Calculations with PBEsol+D3(BJ) in GPAW gave minimum direct gaps for 16 crystals that contain selenium. The table collects the results. Relaxation of the structures was done separately, with r2SCAN+D3(BJ). No calculation enters the mean atomic mass. It is fixed by the composition.

\begin{tabular}{lrr}
\hline
crystal & mean atomic mass (u) & minimum direct gap (eV) \\
\hline
BiSbTe2Se (Cm) & 133.0 & 0.23 \\
Ga2InTeSe2 (Cm) & 90.0 & 0.43 \\
GaIn5Se4S2 (Cm) & 85.3 & 0.45 \\
CuBiSeCl2 (Cmcm) & 84.5 & 0.51 \\
Ga3InSe4 (Cm) & 80.0 & 0.63 \\
Bi2Se2O (P4/nmm) & 118.4 & 0.70 \\
H2Se6C7 (P-1) & 37.3 & 0.91 \\
Sn3Se2S4 (C2/m) & 71.4 & 0.99 \\
Sn2SeS3 (P3m1) & 68.8 & 1.09 \\
Al8Te2Se3S3 (Cm) & 50.3 & 1.17 \\
GeAsSe (Pnna) & 75.5 & 1.57 \\
H3SeC4 (P2\_1/c) & 16.3 & 2.48 \\
BeSe (NiAs type) & 44.0 & 2.94 \\
BeSe (P-3m1) & 44.0 & 4.03 \\
BeSe (wurtzite) & 44.0 & 4.13 \\
BeSe (zinc blende) & 44.0 & 4.20 \\
\hline
\end{tabular}

Where the minimum direct gap is larger, the mean atomic mass is usually lower. The tendency fails for GeAsSe and H2Se6C7. The minimum direct gap is 1.57 eV for GeAsSe and 0.91 eV for H2Se6C7. The mean atomic mass is 75.5 u for GeAsSe and 37.3 u for H2Se6C7, so that of GeAsSe is higher. The tendency also fails for BeSe (zinc blende) and H3SeC4. BeSe (zinc blende) has the larger minimum direct gap, with 4.20 eV compared with 2.48 eV. Its mean atomic mass of 44.0 u is nonetheless higher than the value of 16.3 u for H3SeC4. The minimum direct gap ranges from 0.23 eV for BiSbTe2Se to 4.20 eV for BeSe (zinc blende). In the table, 4 crystals contain beryllium. Their mean minimum direct gap is 3.83 eV, against 0.93 eV for the rest.